For 8 crystals that contain indium, the table gives the Poisson's ratio, refractive index and birefringence. The values come from calculations with PBE, carried out in VASP 6.6.1. The mean atomic mass in the table comes from the chemical formula, not from the calculations.

```
crystal            Poisson's ratio  mean atomic mass (u)  long-wavelength refractive index  birefringence, extraordinary less ordinary index
Al3InN4 (P-43m)               0.26                  31.5                               2.3                                             0.000
ScAl2InO6 (P-3m1)             0.29                  31.0                               2.0                                            -0.067
ScAl2InN4 (I-4)               0.30                  33.7                               2.5                                            -0.058
ScAl2InN4 (P-42m)             0.31                  33.7                               2.5                                             0.063
MgAlInO4 (R3m)                0.31                  32.9                               1.9                                            -0.092
ScInO3 (R3c)                  0.32                  41.6                               2.2                                            -0.071
MgZnIn4S8 (F-43m)             0.33                  57.5                               2.6                                             0.000
ScInO3 (P6_3/mmc)             0.33                  41.6                               2.2                                            -0.017
```

Crystals with a higher Poisson's ratio tend to have a higher mean atomic mass as well. One exception is MgAlInO4. Its Poisson's ratio of 0.31 exceeds the 0.30 of ScAl2InN4 (I-4), but its mean atomic mass (32.9 u) is lower than that of ScAl2InN4 (I-4) (33.7 u).